None of the numbers in this table were measured. They are the formation energy and band gap of 8 crystals of space group Cm that contain nitrogen, computed with LDA in SIESTA. The mean atomic mass in the table is not a result of the calculations. It follows directly from the chemical formula.

| crystal | formation energy (eV/atom) | band gap (eV) | mean atomic mass (u) |
|---|---|---|---|
| AlIn4As3N2 | -0.1744 | 0.000 | 73.9 |
| HfGeSn2N4 | -0.7289 | 1.112 | 68.1 |
| Y3Sc2In3N8 | -1.5622 | 1.046 | 50.8 |
| ZnGe2SnN4 | -0.1850 | 0.191 | 48.2 |
| TiMoCN | -0.8843 | 0.000 | 42.5 |
| Y3Sc2Ga3N8 | -1.6580 | 1.385 | 42.4 |
| HfSi3Ge2N8 | -1.1294 | 1.379 | 37.1 |
| Y3Sc2Al3N8 | -2.0129 | 1.174 | 34.4 |

Crystals with a higher formation energy tend to have a smaller band gap. One exception is ZnGe2SnN4. Its formation energy of -0.1850 eV/atom is higher than the -0.8843 eV/atom of TiMoCN, but its band gap, at 0.191 eV, is larger than that of TiMoCN, at 0.000 eV.